For 10 crystals that contain tellurium, the minimum direct gaps were calculated with LDA, using GPAW, and are given below. Structural relaxation had been done beforehand with r2SCAN. The column of mean atomic mass was derived from the formulas alone.

<table>
<tr><th>crystal</th><th>structure</th><th>minimum direct gap (eV)</th><th>mean atomic mass (u)</th></tr>
<tr><td>Pb2TeS</td><td>P4/nmm</td><td>0.317</td><td>143.51</td></tr>
<tr><td>Ge2PbTe3</td><td>Immm</td><td>0.475</td><td>122.54</td></tr>
<tr><td>SrGa2Te4</td><td>Cccm</td><td>0.518</td><td>105.35</td></tr>
<tr><td>Zn3CdTe4</td><td>Pmm2</td><td>0.765</td><td>102.37</td></tr>
<tr><td>Zn5CdTe6</td><td>P31m</td><td>0.915</td><td>100.41</td></tr>
<tr><td>ZnCdTeSe</td><td>Pmm2</td><td>0.305</td><td>96.09</td></tr>
<tr><td>SrCaTe2</td><td>P4/mmm</td><td>1.568</td><td>95.72</td></tr>
<tr><td>MgTe</td><td>NiAs type</td><td>1.721</td><td>75.95</td></tr>
<tr><td>Mg3Te2Se</td><td>Imm2</td><td>1.971</td><td>67.85</td></tr>
<tr><td>BaTeO3</td><td>P2_1/m</td><td>2.805</td><td>62.59</td></tr>
</table>

Crystals with a larger minimum direct gap mostly had a lower mean atomic mass. SrGa2Te4 and ZnCdTeSe went against this. With a minimum direct gap of 0.518 eV, SrGa2Te4 exceeded ZnCdTeSe, at 0.305 eV, yet the mean atomic mass of SrGa2Te4 was 105.35 u and thus higher than the 96.09 u of ZnCdTeSe.